Computed maximum atomic spin moment and volume per atom for crystals that contain terbium

The maximum atomic spin moment and volume per atom of 8 crystals that contain terbium were calculated with PBEsol in VASP 6.6.1, and the results are collected in the following table.

```json
[
  {"crystal": "TbYZn4 (P6/mmm)", "max. spin moment of an atom (μB)": 5.795, "volume per atom (Å³)": 19.3},
  {"crystal": "TbLuMn4 (F-43m)", "max. spin moment of an atom (μB)": 5.999, "volume per atom (Å³)": 14.5},
  {"crystal": "TbGaIn2 (Heusler)", "max. spin moment of an atom (μB)": 5.599, "volume per atom (Å³)": 23.6},
  {"crystal": "TbGaAs (P-6m2)", "max. spin moment of an atom (μB)": 5.645, "volume per atom (Å³)": 20.8},
  {"crystal": "TbH2 (fluorite)", "max. spin moment of an atom (μB)": 5.767, "volume per atom (Å³)": 11.6},
  {"crystal": "TbS (rock salt)", "max. spin moment of an atom (μB)": 5.591, "volume per atom (Å³)": 20.5},
  {"crystal": "LiTbSn (half-Heusler)", "max. spin moment of an atom (μB)": 5.733, "volume per atom (Å³)": 23.3},
  {"crystal": "TbMgPb (half-Heusler)", "max. spin moment of an atom (μB)": 5.576, "volume per atom (Å³)": 27.9}
]
```

Among these crystals, TbLuMn4 has the largest maximum atomic spin moment (5.999 μB) and TbMgPb the smallest maximum atomic spin moment (5.576 μB). A larger volume per atom is, for most entries, accompanied by a smaller maximum atomic spin moment. LiTbSn and TbS run counter to this tendency. With 23.3 Å³, LiTbSn has a larger volume per atom than TbS with 20.5 Å³, but a larger maximum atomic spin moment: 5.733 μB compared with 5.591 μB.